Crystals of space group P4/mmm and their minimum optical phonon frequency, mean nearest-neighbour distance and maximum zone-centre phonon frequency without LO shift

The minimum optical phonon frequency, mean nearest-neighbour distance and maximum zone-centre phonon frequency without LO shift in this table came from MACE-MPA-0 calculations run in MACE, one for each of the 15 crystals of space group P4/mmm.

```
crystal     min. optical phonon at Γ (cm⁻¹)  mean nearest-neighbour distance (Å)  max. phonon at Γ, no LO shift (cm⁻¹)
ScCrGa2                                 115                                2.740                                   197
Co4NiRu5                                 88                                2.538                                   212
V6PdPt                                  104                                2.619                                   246
Y2Sc2O                                   98                                2.548                                   310
NbAlCo2                                 129                                2.527                                   318
Ti2MnFe                                 167                                2.565                                   322
CuPbO2                                 −117                                2.160                                   453
Li6Se2ICl                              −171                                2.609                                   540
PdGeO2                                 −364                                2.153                                   550
Ba3Ti2TaO9                              −70                                2.172                                   555
Ba2LaAu3O6                              −91                                2.260                                   565
Ti6ZnAlC2                               110                                2.238                                   579
Sr2ZrPbO6                               −93                                2.277                                   701
CaZr2SnO6                              −175                                2.251                                   771
CrRe2O9                                −206                                1.864                                   846
```

Looking down the mean nearest-neighbour distance column, ScCrGa2 came out on top with 2.740 Å, while CrRe2O9 was at the other end with 1.864 Å. There was a rough trend the other way round: a larger mean nearest-neighbour distance tended to come with a lower maximum zone-centre phonon frequency without LO shift. One exception was Sr2ZrPbO6 against CuPbO2. Sr2ZrPbO6 had the larger mean nearest-neighbour distance (2.277 Å against 2.160 Å), yet its maximum zone-centre phonon frequency without LO shift was higher, 701 cm⁻¹ against 453 cm⁻¹. Likewise, when we put CaZr2SnO6 next to PdGeO2, CaZr2SnO6 had the larger mean nearest-neighbour distance at 2.251 Å compared with 2.153 Å, but for maximum zone-centre phonon frequency without LO shift it was the other way round from what the trend suggested, with 771 cm⁻¹ for CaZr2SnO6 being higher than 550 cm⁻¹ for PdGeO2. For V6PdPt and Li6Se2ICl the mean nearest-neighbour distance was practically the same (2.619 Å and 2.609 Å), while the maximum zone-centre phonon frequency without LO shift was not, with 246 cm⁻¹ for V6PdPt and 540 cm⁻¹ for Li6Se2ICl.

We wrote the imaginary phonon frequencies as negative numbers in the table. Wherever one showed up, it told us the structure was not stable as it stood.